The table lists the density and lattice parameter c of 6 crystals of space group Cc, calculated with LDA in Quantum ESPRESSO 7.5.

```
crystal,density (g/cm³),c (Å)
SiSe2,4.02,9.991
SiS2,2.33,9.515
In2Te3,6.05,8.233
Al2Te3,4.81,7.871
Ga2Te3,5.89,7.830
BaSeS,4.70,9.040
```

The lowest density in the table belonged to SiS2 (2.33 g/cm³), the highest to In2Te3 (6.05 g/cm³). A higher density tended to go with a smaller lattice parameter c. One exception was SiSe2: its density was higher than that of SiS2 (4.02 g/cm³ against 2.33 g/cm³), yet its lattice parameter c was larger (9.991 Å against 9.515 Å).